**Results for point defects in crystals that contain molybdenum: outward shift of the neighbours, defect formation energy and maximum shift of a host atom**

The table lists the outward shift of the neighbours, defect formation energy and maximum shift of a host atom of 13 point defects in crystals that contain molybdenum, calculated with MACE-MPA-0 in MACE 0.3.16.

| crystal | crystal structure | defect | mean outward shift of neighbours (Å) | defect formation energy (eV) | max. shift of a host atom (Å) |
|---|---|---|---|---|---|
| NbMoCN | P3m1 | Nb vacancy, cell of 35 atoms | 0.026 | 2.3 | 0.082 |
| MoP | P6_3/mmc | Mo vacancy (site 1 of 2), cell of 31 atoms | -0.066 | 2.4 | 0.067 |
| TaMoN2 | P-3m1 | Mo vacancy, cell of 35 atoms | 0.065 | 0.4 | 0.322 |
| CrWMo2N4 | P3m1 | Cr vacancy, cell of 31 atoms | 0.071 | 1.0 | 0.124 |
| Ta2WMoC4 | Amm2 | C vacancy (next to 1 Mo, 3 Ta and 2 W), cell of 23 atoms | 0.009 | 1.2 | 0.053 |
| Nb2W3Mo2 | R3m | W vacancy (next to 4 Mo, 4 Nb and 6 W), cell of 27 atoms | -0.019 | 3.3 | 0.072 |
| TaWMoN3 | Pmn2_1 | N vacancy (next to 2 Mo, 3 Ta and 1 W), cell of 23 atoms | -0.045 | 2.2 | 0.099 |
| MoSiGe | I4mm | Ge vacancy, cell of 26 atoms | -0.002 | 1.5 | 0.098 |
| W5MoN6 | Pmm2 | W vacancy (site 3 of 3), cell of 23 atoms | 0.006 | -0.3 | 0.074 |
| WMo2Si6 | C222 | Mo vacancy, cell of 35 atoms | -0.066 | 2.9 | 0.123 |
| Ti4Mo4C5 | Cm | C vacancy (site 1 of 4), cell of 25 atoms | 0.034 | 1.6 | 0.071 |
| W3MoB8 | P3m1 | W vacancy (site 2 of 3), cell of 47 atoms | -0.039 | 2.7 | 0.084 |
| CrMo3N4 | P-3m1 | Mo vacancy (site 1 of 2), cell of 31 atoms | 0.022 | 1.1 | 0.215 |

A mean outward shift of the neighbours of 0.024 Å is found for the 6 crystals that contain nitrogen, compared with -0.021 Å for the rest. In most cases, where the outward shift of the neighbours is larger, the defect formation energy is lower. The C vacancy in Ti4Mo4C5 and the W vacancy in W5MoN6 go against this tendency: the C vacancy in Ti4Mo4C5 has the larger outward shift of the neighbours of the two (0.034 Å against 0.006 Å), yet its defect formation energy, 1.6 eV, is higher than that of the W vacancy in W5MoN6, -0.3 eV. The Nb vacancy in NbMoCN and the Ge vacancy in MoSiGe form a second exception: the Nb vacancy in NbMoCN has the larger outward shift of the neighbours (0.026 Å against -0.002 Å), yet its defect formation energy is higher (2.3 eV against 1.5 eV). All defects are taken as neutral. Their energies are given for atoms exchanged with the pure elements.